This table contains 6 films that contain phosphorus. For each, the minimum direct gap, electron affinity and ionisation energy were calculated with r2SCAN+D3(BJ) in GPAW. The structures used here come from a prior relaxation with r2SCAN.

| crystal | crystal structure | film | minimum direct gap (eV) | electron affinity (eV) | ionisation energy (eV) |
|---|---|---|---|---|---|
| AlGaInP3(010) | Cm | 3.9 Å | 2.475 | 3.58 | 5.94 |
| AlP(10-10) | wurtzite | 6.7 Å | 2.607 | 3.81 | 6.00 |
| AlGa2As2P(010) | Imm2 | 7.9 Å | 1.797 | 4.06 | 5.48 |
| AlGaPN(11-20) | P3m1 | 8.7 Å | 1.099 | 4.09 | 5.19 |
| Al3As2P(100) | I-4m2 | 10.0 Å | 1.459 | 4.49 | 5.68 |
| BP(110) | zinc blende | 16.0 Å | 1.737 | 5.06 | 5.67 |

Of all entries, AlP(10-10) has the largest minimum direct gap (2.607 eV) and AlGaPN(11-20) the smallest minimum direct gap (1.099 eV). In most cases, a larger minimum direct gap goes with a higher ionisation energy. Compared with Al3As2P(100), AlGa2As2P(010) has a larger minimum direct gap (1.797 eV against 1.459 eV) but an ionisation energy that is lower (5.48 eV against 5.68 eV). This pair runs against the tendency.